Consider the 16 boron interstitials in the table below, whose defect formation energy and maximum shift of a host atom have been obtained from PBE calculations run in the unnamed plane-wave code.

| crystal | crystal structure | defect | defect formation energy (eV) | max. shift of a host atom (Å) |
|---|---|---|---|---|
| Cu2H | R-3m | B interstitial, cell of 37 atoms | 1.925 | 0.22 |
| In | R-3m | B interstitial, cell of 28 atoms | 2.041 | 0.09 |
| ZrBe5 | P6/mmm | B interstitial, cell of 55 atoms | 2.226 | 0.75 |
| ZrTi3Si4 | Pm | B interstitial, cell of 33 atoms | 1.036 | 0.24 |
| Ba2Hg3Pd7O14 | C2/m | B interstitial, cell of 27 atoms | -1.547 | 1.22 |
| FeB | Pnma | B interstitial, cell of 33 atoms | 3.411 | 0.22 |
| CoSi | P2_13 | B interstitial, cell of 33 atoms | 3.083 | 0.30 |
| Ti3O | P-31c | B interstitial, cell of 49 atoms | -0.547 | 0.02 |
| TiNi | P2_1/m | B interstitial, −1.5% biaxial strain in the (010) plane, cell of 25 atoms | 0.005 | 0.35 |
| In3Ni2 | P-3m1 | B interstitial, cell of 31 atoms | 2.474 | 0.34 |
| ZrGa3 | I4/mmm | B interstitial, cell of 33 atoms | 2.175 | 0.43 |
| Ti8C5 | R-3m | B interstitial, cell of 27 atoms | -0.390 | 0.08 |
| Sb | R-3m | B interstitial, cell of 33 atoms | 2.743 | 0.71 |
| ZrCuSi2 | P4/nmm | B interstitial, −1% biaxial strain in the (001) plane, cell of 33 atoms | 0.592 | 0.29 |
| BN | zinc blende | B interstitial, cell of 33 atoms | 11.203 | 0.69 |
| NbN | WC type | B interstitial, −0.8% biaxial strain in the (0001) plane, cell of 37 atoms | 4.412 | 0.08 |

Of all the crystals in the table, the B interstitial in Ba2Hg3Pd7O14 has the largest maximum shift of a host atom, 1.22 Å, and the B interstitial in Ti3O the smallest, 0.02 Å. In this set of crystals, knowing the defect formation energy tells us little about the maximum shift of a host atom.

The defect energies are for neutral defects, with atoms exchanged with the pure elements.